How crystals of space group C2/c compare in Young's modulus and Debye temperature

None of the numbers below were measured. The Young's modulus and Debye temperature of these 14 crystals of space group C2/c were calculated with PET-OMat-S in UPET. Mean atomic masses need no calculations of this kind, since the formula fixes them.

| crystal | Young's modulus (GPa) | elastic Debye temperature (K) | mean atomic mass (u) |
|---|---|---|---|
| AgAuPt | 95.00 | 190 | 166.6 |
| TaW2Mo | 269.09 | 328 | 161.1 |
| Pt4B3 | 161.84 | 282 | 116.1 |
| CsFeTe2 | 10.22 | 89 | 111.0 |
| Co2Os | 339.56 | 442 | 102.7 |
| RbFeTe2 | 13.93 | 109 | 99.1 |
| KFeTe2 | 13.84 | 113 | 87.5 |
| Ta2NbC3 | 436.64 | 560 | 81.8 |
| Ta2VC3 | 437.53 | 582 | 74.8 |
| AlCuW2O8 | 194.05 | 476 | 48.9 |
| ZrTi2N3 | 333.91 | 706 | 38.2 |
| Fe4B3 | 353.77 | 723 | 36.5 |
| Sc3AlInN5 | 308.87 | 727 | 34.7 |
| SrNiSi2O6 | 160.27 | 566 | 29.8 |

Of all the crystals here, Sc3AlInN5 has the highest Debye temperature (727 K) and CsFeTe2 the lowest (89 K). Here mean atomic mass and Debye temperature pull in opposite directions. Where the mean atomic mass is higher, the Debye temperature is usually lower.

Compare TaW2Mo with RbFeTe2. TaW2Mo has a higher mean atomic mass, 161.1 u against 99.1 u, and still its Debye temperature, at 328 K, is higher than that of RbFeTe2, at 109 K. In KFeTe2 113 K, RbFeTe2 109 K, CsFeTe2 89 K, one element moves down its group while the rest stay the same, and each step lowers the Debye temperature. Averaged over the 3 crystals that contain tellurium, the Debye temperature is 104 K. Averaged over all the others, it is 507 K.